Calculated Debye temperature and shear modulus are given for 9 crystals that contain germanium. The calculations used PET-MAD-S 1.6 and were run in UPET.

| crystal | elastic Debye temperature (K) | shear modulus (GPa) |
|---|---|---|
| Si6GeSn (Cm) | 438 | 46.79 |
| ZrWGe4 (P2) | 402 | 91.77 |
| Zr4Si7Ge (Cm) | 528 | 88.30 |
| Ge4Sn4Te7Se (Cm) | 176 | 16.35 |
| Ru4GeSn3 (R3) | 319 | 62.36 |
| Si4GePb (P3m1) | 331 | 37.82 |
| Zr4Si3Ge (P2/m) | 309 | 34.67 |
| VWSi3Ge (Cm) | 599 | 152.87 |
| La2Au2GePb (P3m1) | 177 | 25.15 |

The Debye temperature and the shear modulus broadly rise together: a higher Debye temperature usually comes with a higher shear modulus. Si6GeSn and ZrWGe4 do not follow this tendency. Si6GeSn has the higher Debye temperature (438 K against 402 K), but its shear modulus (46.79 GPa) is lower than that of ZrWGe4 (91.77 GPa). In this table the shear modulus is highest for VWSi3Ge and lowest for Ge4Sn4Te7Se, with values of 152.87 GPa and 16.35 GPa.